# Table of volume per atom and density for crystals of space group Im-3m

We now look at 15 crystals of space group Im-3m. Their volume per atom and density, as given below, come from PBE calculations carried out in VASP. Unlike the other columns, the mean atomic mass needs no calculation of the crystal. The formula fixes it.

```
crystal,volume per atom (Å³),density (g/cm³),mean atomic mass (u)
IrC3,9.0,10.6,57
SnO3,10.8,6.4,42
Fe5Co3,11.6,8.2,57
LiBe4,11.8,1.2,9
PbF6,17.1,4.4,46
Al4Ir,19.2,5.2,60
Li4Ru,19.3,2.2,26
KIr3,19.5,13.1,154
Al4Pt,19.6,5.1,61
Ta4Cu,19.7,13.3,157
Sc3As,23.7,3.7,52
NbAg4,23.8,7.3,105
Sn3H,26.2,5.7,89
La4H,28.6,6.5,111
Pb4As,35.0,8.6,181
```

There is a general tendency for the density to be higher in crystals whose mean atomic mass is higher. An exception appears with La4H and IrC3. The density of La4H is lower (6.5 g/cm³, against 10.6 g/cm³ for IrC3), even though La4H has the higher mean atomic mass (111 u, against 57 u). The lower density of La4H comes entirely from the space its atoms occupy. Its volume per atom is 28.6 Å³, whereas for IrC3 it is 9.0 Å³, and this difference is large enough to offset the heavier atoms of La4H. For the density, the two extremes are Ta4Cu, at 13.3 g/cm³, and LiBe4, at 1.2 g/cm³.